**Distance to the site's neighbours and change in volume per atom of point defects in crystals that contain bismuth**

The table holds 10 point defects in crystals that contain bismuth with their distance to the site's neighbours and change in volume per atom, all calculated with LDA using VASP 6.6.1.

```
crystal     crystal structure                      defect  mean distance to neighbours (Å)  change in volume (%)
MnBi                NiAs type                      25% Sb                            2.673                -3.981
Li3Bi                P6_3/mmc  Se-doped, cell of 24 atoms                            2.895                -2.835
AlGaBiSb                  R3m  Si-doped, cell of 28 atoms                            2.420                -2.654
Li2NbBiO6                  R3  Sn-doped, cell of 40 atoms                            2.074                -1.074
Sr4Bi3                  I-43d                    8.33% Ge                            3.393                -1.063
YPtBi            half-Heusler                      25% Cu                            2.830                -0.954
InIrBi           half-Heusler  Sb-doped, cell of 24 atoms                            2.704                -0.735
Ba2AgAuBi2              P-6m2  Mg-doped, cell of 24 atoms                            2.870                -0.181
GaInBi2                 P-4m2                    12.5% Sn                            3.258                 1.124
CuBiSeO                P4/nmm   P-doped, cell of 32 atoms                            2.552                 4.863
```

Sorting by the distance to the site's neighbours does not bring the change in volume per atom into any recognisable order. The distance to the site's neighbours of Sr4Bi3 with 8.33% Ge, 3.393 Å, is the largest distance to the site's neighbours here, while that of Sn-doped Li2NbBiO6, 2.074 Å, is the smallest distance to the site's neighbours.